# Crystals of space group Pmm2 that contain oxygen and their band gap and lattice parameter a

The band gap and lattice parameter a shown here for 19 crystals of space group Pmm2 that contain oxygen were obtained by calculation, with LDA as the method and SIESTA 5.4.2 as the program.

```
crystal    band gap (eV)  a (Å)
BaCaHf2O6          3.496   4.07
BaHf2PbO6          3.491   4.10
BaHf2SnO6          3.192   4.10
BaCaZr2O6          3.175   4.10
BaZr2SnO6          2.822   4.12
LiZr2BiO6          2.318   4.01
ScNbPb2O6          2.180   3.99
BaSrTi2O6          1.782   3.90
Ca2In2O5           1.255   3.60
TaSn2SbO6          0.800   3.86
ScAlSb2O6          0.793   3.68
MgSiI2O2           0.000   3.45
AlIrSb2O6          0.000   3.81
MgPbI2O2           0.000   3.72
Ca2TiRuO6          0.000   3.81
Sr2SnPbO6          0.000   4.08
InCuSn2O6          0.000   3.43
V2O5               0.000   3.54
CdSn5O6            0.000   3.83
```

- The largest lattice parameter a in the table belongs to BaZr2SnO6, at 4.12 Å, and the smallest to InCuSn2O6, at 3.43 Å.
- There is a tendency here: where the band gap is larger, the lattice parameter a is mostly larger as well.
- The tendency does not always hold. For Ca2In2O5 the band gap is 1.255 eV, for Sr2SnPbO6 it is 0.000 eV. The lattice parameter a of Ca2In2O5 is 3.60 Å, which is smaller than the 4.08 Å of Sr2SnPbO6.
- Likewise, when we compare BaCaHf2O6 with BaZr2SnO6, BaCaHf2O6 has the larger band gap of the two, at 3.496 eV versus 2.822 eV, whereas its lattice parameter a, 4.07 Å, is smaller than that of BaZr2SnO6, which is 4.12 Å.

With LDA, the calculated band gaps tend to come out smaller than the measured values.